Calculations with r2SCAN in VASP gave the change in volume per atom and distance to the site's neighbours of 12 point defects in crystals that contain sulfur. The table shows the results.

| crystal | crystal structure | defect | change in volume (%) | mean distance to neighbours (Å) |
|---|---|---|---|---|
| ZnS | zinc blende | 25% Br | 11.17 | 2.91 |
| CdS | rock salt | 25% Sb | 4.01 | 2.77 |
| AlAgS2 | I-42d | Pb-doped, cell of 32 atoms | 3.43 | 2.66 |
| Zn6Te3SeS2 | P3m1 | 16.7% Ga | 2.64 | 2.54 |
| HgS | zinc blende | 3.7% Pb | 1.18 | 2.78 |
| Cr2CdS4 | spinel | 25% Pt | 0.51 | 2.45 |
| TiS2 | Fd-3m | 3.12% Se | 0.28 | 2.56 |
| SrS | rock salt | Na-doped, cell of 32 atoms | -0.54 | 3.05 |
| Zn3Cd5Se4S4 | Cm | 20% Ga | -1.11 | 2.43 |
| Sn2Pb5Se3S4 | Imm2 | 25% P | -1.81 | 2.90 |
| Cd2SeS | P3m1 | 25% Ga | -2.51 | 2.49 |
| SnPb4S5 | R-3m | 25% Ga | -6.83 | 2.77 |

In this table, the change in volume per atom of ZnS with 25% Br is the largest, at 11.17 %. That of SnPb4S5 with 25% Ga is the smallest, at -6.83 %. In this set, the change in volume per atom does not follow the distance to the site's neighbours in any clear way. ZnS with 25% Br and Sn2Pb5Se3S4 with 25% P match closely in distance to the site's neighbours (2.91 Å, 2.90 Å). Yet the change in volume per atom of ZnS with 25% Br is 11.17 %, while that of Sn2Pb5Se3S4 with 25% P is -1.81 %.